# Density, lattice parameter c and mean nearest-neighbour distance of crystals of space group Pmn2_1 that contain ruthenium: calculated values

This table gives calculated values of the density, lattice parameter c and mean nearest-neighbour distance for 12 crystals of space group Pmn2_1 that contain ruthenium. The calculations used PBE and were carried out in GPAW.

| crystal | density (g/cm³) | c (Å) | mean nearest-neighbour distance (Å) |
|---|---|---|---|
| Y2Ru2SiGe | 7.213 | 7.21 | 2.642 |
| SrHfRu2Ge2 | 8.716 | 7.13 | 2.612 |
| Sc2Ru2SiGe | 6.559 | 7.08 | 2.566 |
| RuTeSe | 8.131 | 6.24 | 2.549 |
| Al2NiRu | 6.323 | 6.31 | 2.502 |
| PdRuGe2 | 9.374 | 6.63 | 2.490 |
| PdRuSi2 | 7.690 | 6.48 | 2.427 |
| NiRuGe2 | 8.764 | 6.42 | 2.424 |
| V2CoRuSi2 | 6.767 | 7.01 | 2.385 |
| RuAsP | 7.189 | 6.08 | 2.362 |
| NiRuSi2 | 6.869 | 6.25 | 2.355 |
| Ru2B3C | 7.670 | 4.61 | 1.866 |

Crystals with a larger mean nearest-neighbour distance generally have a larger lattice parameter c as well, although the relation is not strict. One deviation concerns RuTeSe and V2CoRuSi2. The mean nearest-neighbour distance is larger for RuTeSe, at 2.549 Å against 2.385 Å, but the lattice parameter c of RuTeSe, 6.24 Å, is smaller than that of V2CoRuSi2, 7.01 Å.

On average, the lattice parameter c is 6.89 Å for the 5 crystals that contain germanium and 6.14 Å for the others. The largest lattice parameter c in the table belongs to Y2Ru2SiGe, with 7.21 Å. The smallest lattice parameter c is that of Ru2B3C, with 4.61 Å.

The volumes given by PBE are typically a little too large, and the resulting densities accordingly a little too low.